The table lists the longitudinal speed of sound, transverse speed of sound and mean nearest-neighbour distance of 9 crystals of space group Pm, which we calculate with MACE-MPA-0 in MACE.

| crystal | longitudinal speed of sound (km/s) | transverse speed of sound (km/s) | mean nearest-neighbour distance (Å) |
|---|---|---|---|
| Mg2In2HgSn | 2.62 | 0.97 | 3.10 |
| ScZrAg3Hg3 | 3.05 | 1.49 | 2.97 |
| Au3Pd5Sn8 | 3.39 | 1.50 | 2.77 |
| MgCu7O8 | 5.11 | 1.75 | 1.96 |
| AlGa2InSb4 | 3.93 | 2.13 | 2.70 |
| ZrPt7Si8 | 4.65 | 2.14 | 2.45 |
| Ni2PdPtSiGe3 | 4.69 | 2.37 | 2.40 |
| NiPd2IrSi4 | 5.46 | 2.86 | 2.39 |
| ZrNb3C2N2 | 7.37 | 3.41 | 2.23 |

Sorting the rows by longitudinal speed of sound shows that the mean nearest-neighbour distance mostly drops along the way, so a higher longitudinal speed of sound tends to mean a smaller mean nearest-neighbour distance. The tendency does not hold for NiPd2IrSi4 and MgCu7O8. Although NiPd2IrSi4 has the higher longitudinal speed of sound of the two, 5.46 km/s against 5.11 km/s, its mean nearest-neighbour distance of 2.39 Å is larger than the 1.96 Å of MgCu7O8. The mean nearest-neighbour distance is largest for Mg2In2HgSn, at 3.10 Å, and smallest for MgCu7O8, at 1.96 Å.